# Volume per atom and density of crystals of space group I-4m2

For 16 crystals of space group I-4m2, the volume per atom and density listed here come from calculations with SevenNet-l3i5, carried out in SevenNet 0.13.0. Unlike the other columns, the mean atomic mass needs no calculation of this kind, since it comes straight from the formula.

| crystal | volume per atom (Å³) | mean atomic mass (u) | density (g/cm³) |
|---|---|---|---|
| Zn3Hg2Te5 | 32.312 | 123.53 | 6.348 |
| Cd5Te2SeS2 | 30.737 | 96.03 | 5.188 |
| GaGeBiSe4 | 25.498 | 95.32 | 6.207 |
| MgZn2Te3 | 31.226 | 89.64 | 4.767 |
| In3SbP2 | 29.666 | 88.03 | 4.927 |
| AlIn2As3 | 27.586 | 80.23 | 4.830 |
| AlGa4SbAs4 | 24.886 | 72.73 | 4.853 |
| MgZn2Se3 | 24.761 | 65.33 | 4.381 |
| BaSrCu4O4 | 16.105 | 54.31 | 5.600 |
| Ga2InN3 | 13.147 | 49.38 | 6.237 |
| Ti4AsC | 15.841 | 46.40 | 4.864 |
| MgZn2S3 | 21.158 | 41.87 | 3.286 |
| Sc2GeS4 | 20.695 | 41.54 | 3.333 |
| Y2VPO8 | 13.143 | 32.31 | 4.082 |
| ZrNbSi2O8 | 11.068 | 30.69 | 4.605 |
| NbAlSiGeO8 | 10.502 | 29.05 | 4.593 |

NbAlSiGeO8 has the smallest volume per atom in the table (10.502 Å³), and Zn3Hg2Te5 the largest (32.312 Å³). Broadly speaking, a larger volume per atom goes hand in hand with a higher mean atomic mass in this table.

The comparison between Sc2GeS4 and Ga2InN3 breaks the pattern. The volume per atom is 20.695 Å³ for Sc2GeS4 and 13.147 Å³ for Ga2InN3, but the mean atomic mass of Sc2GeS4, 41.54 u, is lower than the 49.38 u found for Ga2InN3. The 4 crystals in the table that contain oxygen have a mean volume per atom of 12.704 Å³, compared with 24.793 Å³ for the rest. Replacing a single element with the next one down its group of the periodic table raises the volume per atom at every step: MgZn2S3 21.158 Å³, MgZn2Se3 24.761 Å³, MgZn2Te3 31.226 Å³.